# Crystals of space group P3m1: minimum optical phonon frequency, volume per atom and maximum zone-centre phonon frequency without LO shift

We used UPET with PET-OMat-S to calculate the minimum optical phonon frequency, volume per atom and maximum zone-centre phonon frequency without LO shift of 18 crystals of space group P3m1. The table shows what came out. Only the mean atomic mass is not a calculated result here. It follows from the formula alone.

| crystal | min. optical phonon at Γ (cm⁻¹) | volume per atom (Å³) | mean atomic mass (u) | max. phonon at Γ, no LO shift (cm⁻¹) |
|---|---|---|---|---|
| In2B2PN3 | −220 | 12.51 | 40.53 | 1201.22 |
| CaGaGeH | 141 | 17.84 | 45.86 | 1158.94 |
| ScAl2N3 | 134 | 11.96 | 23.49 | 755.40 |
| TaW3CN3 | 68 | 10.56 | 98.31 | 703.52 |
| WMoB | 157 | 12.99 | 96.87 | 679.61 |
| AlBBiAs | 42 | 21.23 | 80.42 | 673.49 |
| BSbP2 | 77 | 19.01 | 48.63 | 635.27 |
| Be3HgTe2S2 | 22 | 21.50 | 68.37 | 597.92 |
| Zn3CdO4 | 50 | 13.46 | 46.57 | 542.26 |
| GaIn2As2N | 18 | 22.80 | 77.20 | 528.74 |
| LaLuO3 | 94 | 14.70 | 72.38 | 514.79 |
| SiSn | 41 | 27.79 | 73.40 | 336.13 |
| NiIrRu2 | 102 | 13.37 | 113.26 | 267.52 |
| CaAl2InAs | 56 | 24.49 | 56.76 | 241.50 |
| NaAsTeSe | 34 | 34.68 | 76.12 | 240.06 |
| Na2CuBr2Cl | −48 | 23.26 | 50.80 | 216.85 |
| Pd3Pt2Ge2Sn3 | 35 | 20.80 | 121.08 | 193.89 |
| GaIn2Sb3 | 25 | 34.42 | 110.77 | 191.20 |

The volume per atom ranges from 10.56 Å³ for TaW3CN3 up to 34.68 Å³ for NaAsTeSe. Crystals with a higher maximum zone-centre phonon frequency without LO shift mostly have a smaller volume per atom. One case that goes against this is AlBBiAs compared with NiIrRu2. With a maximum zone-centre phonon frequency without LO shift of 673.49 cm⁻¹ against 267.52 cm⁻¹, AlBBiAs has the higher maximum zone-centre phonon frequency without LO shift, but its volume per atom of 21.23 Å³ is larger than the 13.37 Å³ of NiIrRu2. For the 4 crystals in the table that contain arsenic, the mean volume per atom comes to 25.80 Å³. For all the others it is 18.16 Å³. Pd3Pt2Ge2Sn3 (193.89 cm⁻¹) and GaIn2Sb3 (191.20 cm⁻¹) hardly differ in maximum zone-centre phonon frequency without LO shift. Their volumes per atom, however, are 20.80 Å³ and 34.42 Å³. Some frequencies in the table are negative. That is the usual way of listing imaginary frequencies, and it tells us the structure is not stable in this form.